## Data memo: Debye temperature, longitudinal speed of sound, Poisson's ratio and volume per atom of crystals that contain sulfur

Calculations with PBEsol in VASP 6.6.1 gave the Debye temperature, longitudinal speed of sound, Poisson's ratio and volume per atom shown below for 17 crystals that contain sulfur.

```
crystal     structure  elastic Debye temperature (K)  longitudinal speed of sound (km/s)  Poisson's ratio  volume per atom (Å³)
B2S3           P3_121                          410.4                                5.22             0.18                17.446
ScS         NiAs type                          546.7                                7.36             0.24                17.410
Na2In2Se3S         Cm                          268.8                                4.01             0.25                23.017
Ga2SiS          I-42d                          369.0                                5.47             0.27                21.297
Na2Mg2CS         P4mm                          423.8                                5.98             0.27                17.967
Sc3PbS4         Pm-3m                          379.6                                5.51             0.27                19.367
Zn2Be2SeS3       P3m1                          426.9                                6.01             0.28                17.398
ZrSnSe2S2         P-4                          132.4                                2.24             0.28                29.224
Li2ZnSiS4         I-4                          357.2                                5.44             0.31                19.059
Lu2ZnS4        spinel                          280.4                                4.53             0.32                21.770
CdZnS2           P3m1                          268.9                                4.63             0.35                21.925
BaSeS              Cc                          178.5                                3.46             0.35                30.593
Mg2SeS           P3m1                          281.0                                5.21             0.36                24.271
Mg6TeS5          P3m1                          294.4                                5.47             0.36                24.096
MgCd2SeS2        P3m1                          224.6                                4.27             0.37                25.207
Cd2SeS         Pmn2_1                          198.9                                3.87             0.37                26.465
Cd4Se3S            Cm                          185.9                                3.69             0.37                27.354
```

Sorting by Debye temperature shows a tendency: a higher Debye temperature is usually paired with a smaller volume per atom. The tendency does not hold for Mg2SeS and Na2In2Se3S. Although Mg2SeS has the higher Debye temperature, 281.0 K against 268.8 K, its volume per atom of 24.271 Å³ is larger than the 23.017 Å³ of Na2In2Se3S. Mg6TeS5 also runs against the tendency. Its Debye temperature is higher than that of Lu2ZnS4 (294.4 K against 280.4 K), yet its volume per atom is larger than that of Lu2ZnS4 (24.096 Å³ against 21.770 Å³). For the 8 crystals that contain selenium, the mean volume per atom is 25.441 Å³, compared with 20.037 Å³ for the others.